Using SevenNet at the SevenNet-0 level, the distance to the site's neighbours and change in volume per atom were computed for 13 point defects in crystals that contain boron, and the table below reports them.

| crystal | crystal structure | defect | mean distance to neighbours (Å) | change in volume (%) |
|---|---|---|---|---|
| W2B | I4/mcm | 25% Mn | 2.73 | -5.189 |
| AlB2 | P6/mmm | Fe-doped, cell of 24 atoms | 2.30 | -3.023 |
| ScNbB2 | Pmn2_1 | C-doped, cell of 32 atoms | 1.81 | -1.017 |
| Zr2FeB2 | P4/mbm | 12.5% C | 1.54 | -0.416 |
| Rh6Sn5B2 | P-62m | O-doped, cell of 26 atoms | 2.26 | -0.397 |
| FeCoB | Fmmm | 8.33% C | 2.14 | 0.471 |
| Fe3NiB4 | Pm | 12.5% C | 1.62 | 0.618 |
| Ni2B | I4/mcm | Zn-doped, cell of 24 atoms | 2.51 | 1.297 |
| BP | wurtzite | Zn-doped, cell of 72 atoms | 2.27 | 1.323 |
| ReB2 | P6_3/mmc | P-doped, cell of 24 atoms | 1.92 | 2.003 |
| B2PN | R3m | Ge-doped, cell of 28 atoms | 1.88 | 2.373 |
| Al2FeB6 | R-3m | 25% Ge | 2.37 | 2.840 |
| Al2B3As5 | C2 | 16.7% Ge | 2.48 | 5.459 |

The largest distance to the site's neighbours in this set belongs to W2B with 25% Mn (2.73 Å), and the smallest distance to the site's neighbours belongs to Zr2FeB2 with 12.5% C (1.54 Å). Within this set of crystals, the distance to the site's neighbours does not depend on the change in volume per atom in any evident manner.